Densities for crystals of two elements

This table gives the densities of 18 crystals of two elements. The values come from SCAN+rVV10 calculations run in VASP 6.6.1. No calculation was needed for the mean atomic mass. The formula determines it.

| crystal | structure | density (g/cm³) | mean atomic mass (u) |
|---|---|---|---|
| LiO | P4_2/mmc | 1.9 | 11.5 |
| MgS | wurtzite | 2.1 | 28.2 |
| ScN | zinc blende | 3.4 | 29.5 |
| GeF3 | Fm-3m | 3.3 | 32.4 |
| CuO | P4_2/mmc | 6.2 | 39.8 |
| SnO2 | I4_1/amd | 6.2 | 50.2 |
| Al2Ru | antifluorite | 5.3 | 51.7 |
| Se2C | rutile | 3.1 | 56.7 |
| NiSe | rock salt | 7.7 | 68.8 |
| InS | Pnnm | 5.1 | 73.4 |
| Ga6Mo | Fm-3m | 7.4 | 73.5 |
| Te2C | rutile | 4.2 | 89.1 |
| VTe2 | CdI2 type | 6.6 | 102.0 |
| CdTe | zinc blende | 5.8 | 120.0 |
| PtRu | P4/mmm | 17.7 | 148.1 |
| MnAu3 | Cu3Au type | 16.2 | 161.5 |
| HgTe | wurtzite | 8.1 | 164.1 |
| Pt3Ru | P4/mmm | 19.9 | 171.6 |

Pt3Ru has the highest density, with 19.9 g/cm³. LiO has the lowest, with 1.9 g/cm³. As a rule, a higher mean atomic mass comes with a higher density. The trend is clear but not strict. Against the trend, the density of CdTe is lower than that of NiSe, at 5.8 g/cm³ against 7.7 g/cm³. This holds although the mean atomic mass of CdTe is higher, at 120.0 u against 68.8 u. Heavier atoms would raise the density of CdTe. A larger volume per atom lowers it again. The volume per atom is 34.3 Å³ for CdTe and 14.9 Å³ for NiSe. The volume wins, and CdTe is the less dense of the two. MnAu3 and HgTe have nearly the same mean atomic mass, at 161.5 u and 164.1 u. Their values of the density differ clearly, at 16.2 g/cm³ and 8.1 g/cm³. Among the crystals, 3 contain ruthenium. Their mean density is 14.3 g/cm³, against 5.8 g/cm³ for the rest.